### Films that contain arsenic: electron affinity, ionisation energy and band gap

For 7 films that contain arsenic, electron affinity, ionisation energy and band gap were calculated with rev-vdW-DF2, using CP2K. Structures had been relaxed with r2SCAN before these calculations.

\begin{tabular}{lrrrrr}
\hline
crystal & crystal structure & film & electron affinity (eV) & ionisation energy (eV) & band gap (eV) \\
\hline
Ga2In2AsN3(11-20) & R3m & 5.3 Å & 4.868 & 5.13 & 0.3 \\
GaIn2AsP2(010) & Imm2 & 18.4 Å & 4.436 & 5.08 & 0.6 \\
In5As4P(11-20) & R3m & 8.6 Å & 4.213 & 5.07 & 0.9 \\
Sr3As4(010) & Fdd2 & 4.4 Å & 2.490 & 3.54 & 1.0 \\
In3As2P(100) & I-4m2 & 4.3 Å & 3.659 & 5.11 & 1.4 \\
AlAs(10-10) & wurtzite & 6.9 Å & 3.899 & 5.59 & 1.7 \\
Al2GaAsP2(010) & Imm2 & 3.9 Å & 3.825 & 5.88 & 2.1 \\
\hline
\end{tabular}

Crystals with a larger electron affinity mostly have a smaller band gap. Compare AlAs(10-10) and Sr3As4(010): the electron affinity is larger for AlAs(10-10) (3.899 eV, against 2.490 eV), but the band gap is larger (1.7 eV, against 1.0 eV). Split by whether they contain indium, the crystals give mean band gap values of 0.8 eV (4 crystals) and 1.6 eV (the rest).